Crystals that contain titanium compared by mean nearest-neighbour distance, formation energy and density

The table lists mean nearest-neighbour distance, formation energy and density for 8 crystals that contain titanium, all calculated at the PET-OMat-S level with UPET 0.3.1.

| crystal | structure | mean nearest-neighbour distance (Å) | formation energy (eV/atom) | density (g/cm³) |
|---|---|---|---|---|
| KTiSe2 | R3m | 2.796 | -1.18 | 4.1 |
| Cs2TiPCl | P-6m2 | 3.050 | -0.83 | 3.3 |
| Ti4Si3Ge | Pmmm | 2.621 | -0.51 | 4.8 |
| Ti2PdSi3 | C222 | 2.571 | -0.50 | 5.4 |
| TiPdGe2 | Pmn2_1 | 2.592 | -0.38 | 7.6 |
| Ti2AlMo | Heusler | 2.751 | -0.32 | 5.7 |
| TiCo | WC type | 2.549 | -0.05 | 6.6 |
| Ti3TaNb2C6 | P-6m2 | 2.212 | 0.00 | 6.8 |

- Broadly, where the formation energy is higher, the density is higher too.
- Not every pair fits. TiCo has -0.05 eV/atom for the formation energy and TiPdGe2 has -0.38 eV/atom, but the density of TiCo (6.6 g/cm³) is lower than that of TiPdGe2 (7.6 g/cm³).
- The density ranges from 3.3 g/cm³ for Cs2TiPCl to 7.6 g/cm³ for TiPdGe2.